For 15 crystals that contain bismuth, we collect here the volume per atom, elastic constant C12, elastic constant C44 and Poisson's ratio as obtained from PET-OMat-S calculations carried out in UPET.

\begin{tabular}{lrrrrr}
\hline
crystal & structure & volume per atom (Å³) & C12 (GPa) & C44 (GPa) & Poisson's ratio \\
\hline
AlFeBi2O6 & R3 & 12.138 & 116 & 47.71 & 0.292 \\
NbFeBi & half-Heusler & 18.841 & 92 & 47.53 & 0.322 \\
ScFeBi2O6 & R3 & 13.472 & 105 & 45.05 & 0.297 \\
InFeBi2O6 & R3 & 13.920 & 113 & 38.44 & 0.324 \\
La2BiSb & R-3m & 36.032 & 26 & 38.36 & 0.281 \\
NaLi2LaBi2 & P-3m1 & 26.287 & 14 & 27.58 & 0.189 \\
Al4In2BiAs4P & P3m1 & 26.195 & 36 & 23.99 & 0.292 \\
Ga2InBi2P & I-4m2 & 30.945 & 25 & 22.95 & 0.316 \\
AlGaBiP & P3m1 & 26.569 & 35 & 14.18 & 0.308 \\
KNa2Bi & Heusler & 31.758 & 11 & 12.31 & 0.250 \\
In2Cu2Bi & P3m1 & 21.846 & 57 & 12.05 & 0.415 \\
KMgBi & P4/nmm & 34.769 & 9 & 9.85 & 0.241 \\
Sc2TlBi3 & P-6m2 & 31.285 & 37 & 6.86 & 0.435 \\
Co2BiP & P-6m2 & 15.595 & 101 & 3.44 & 0.441 \\
GaAuBi2 & P3m1 & 33.578 & 33 & 1.95 & 0.457 \\
\hline
\end{tabular}

A larger volume per atom generally goes along with a lower elastic constant C12 in this set. Not every pair follows this pattern. Although La2BiSb has a larger volume per atom than KNa2Bi, 36.032 Å³ versus 31.758 Å³, its elastic constant C12 of 26 GPa is higher than that of KNa2Bi, which is 11 GPa. Likewise, Sc2TlBi3 has a larger volume per atom than NaLi2LaBi2 (31.285 Å³ and 26.287 Å³, respectively), but the elastic constant C12 of Sc2TlBi3 is higher: 37 GPa, compared with 14 GPa for NaLi2LaBi2. Averaged over the 3 crystals that contain oxygen, the volume per atom is 13.177 Å³, while the remaining crystals average 27.808 Å³.